# The minimum direct gap and mean nearest-neighbour distance of crystals of space group Cmcm

The table below lists the minimum direct gap and mean nearest-neighbour distance of 7 crystals of space group Cmcm, all calculated at the SCAN level with VASP.

| crystal | minimum direct gap (eV) | mean nearest-neighbour distance (Å) |
|---|---|---|
| MgSiO3 | 6.03 | 1.8401 |
| LiNbO3 | 3.63 | 1.9147 |
| MgGeO3 | 3.47 | 1.9326 |
| CsLuCdS3 | 3.23 | 2.6983 |
| CsLuCdSe3 | 2.62 | 2.8162 |
| TlCl | 2.82 | 2.9438 |
| InI | 1.75 | 3.2016 |

A larger minimum direct gap tends to go with a smaller mean nearest-neighbour distance in this table. The tendency does not hold for TlCl and CsLuCdSe3. Although the minimum direct gap of TlCl is larger (2.82 eV as against 2.62 eV), its mean nearest-neighbour distance of 2.9438 Å is larger than the 2.8162 Å of CsLuCdSe3. Of the crystals in the table, InI has the largest mean nearest-neighbour distance, at 3.2016 Å, and MgSiO3 the smallest, at 1.8401 Å.